### Calculated lattice parameter b and minimum direct gap of crystals of space group Pm that contain selenium

The table below lists the lattice parameter b and minimum direct gap of 9 crystals of space group Pm that contain selenium, and every value in it was calculated with rev-vdW-DF2 in VASP.

```json
[
  {"crystal": "Ge2Sn2TeSe2S", "b (Å)": 4.05, "minimum direct gap (eV)": 0.4},
  {"crystal": "Ge2Sn2TeSeS2", "b (Å)": 3.99, "minimum direct gap (eV)": 0.6},
  {"crystal": "Ge5Sn3Se5S3", "b (Å)": 3.92, "minimum direct gap (eV)": 0.7},
  {"crystal": "Ge6Sn2Se5S3", "b (Å)": 3.92, "minimum direct gap (eV)": 0.8},
  {"crystal": "Ge7SnSe6S2", "b (Å)": 3.89, "minimum direct gap (eV)": 0.8},
  {"crystal": "Mo4Te5Se3", "b (Å)": 3.45, "minimum direct gap (eV)": 0.9},
  {"crystal": "W4Te3Se5", "b (Å)": 3.39, "minimum direct gap (eV)": 0.9},
  {"crystal": "MoSeS", "b (Å)": 3.23, "minimum direct gap (eV)": 1.1},
  {"crystal": "W2Mo2TeSe7", "b (Å)": 3.33, "minimum direct gap (eV)": 1.2}
]
```

If we sort the table by minimum direct gap, W2Mo2TeSe7 comes out on top with 1.2 eV, and Ge2Sn2TeSe2S sits at the bottom with 0.4 eV. The lattice parameter b and the minimum direct gap generally move in opposite directions here: where the lattice parameter b is larger, the minimum direct gap is usually smaller.

We should not expect the rule to hold for every pair. For W2Mo2TeSe7 and MoSeS, the lattice parameter b values are 3.33 Å and 3.23 Å, so W2Mo2TeSe7 has the larger one, but the minimum direct gap values are 1.2 eV and 1.1 eV, and the minimum direct gap of W2Mo2TeSe7 is larger. Among the crystals listed, 3 contain molybdenum. Their minimum direct gap averages 1.1 eV, compared with 0.7 eV for the others.